None of the values in this table are measured. The estimated Vickers hardness and lattice parameter a of these 9 crystals of space group I-42m that contain antimony come from PBEsol calculations carried out in VASP.

| crystal | estimated Vickers hardness (GPa) | a (Å) |
|---|---|---|
| AlIn3Sb4 | 3.4 | 6.4288 |
| AlGaIn2Sb4 | 3.6 | 6.3209 |
| In4SbAs2P | 3.9 | 6.1522 |
| Al2GaInSb4 | 4.1 | 6.2471 |
| Al3GaSb4 | 4.4 | 6.1565 |
| Al4SbAs3 | 5.5 | 5.8055 |
| Al4SbAs2P | 5.7 | 5.7532 |
| Ga4SbAs2P | 6.3 | 5.7218 |
| B4Sb2AsP | 16.1 | 4.9289 |

Of all the crystals listed, AlIn3Sb4 has the largest lattice parameter a (6.4288 Å) and B4Sb2AsP the smallest (4.9289 Å). As a rule, the crystals with a larger lattice parameter a have a lower estimated Vickers hardness, though the rule is not strict. The tendency does not hold everywhere. Take Al2GaInSb4 and In4SbAs2P: Al2GaInSb4 has the larger lattice parameter a, 6.2471 Å against 6.1522 Å, but its estimated Vickers hardness of 4.1 GPa is higher than the 3.9 GPa of In4SbAs2P. Going down a group in Al4SbAs2P 5.7532 Å, Ga4SbAs2P 5.7218 Å, In4SbAs2P 6.1522 Å does not give a steady trend in the lattice parameter a. Among the crystals that contain arsenic, of which there are 5, the lattice parameter a averages 5.6723 Å. The rest of the table averages 6.2883 Å.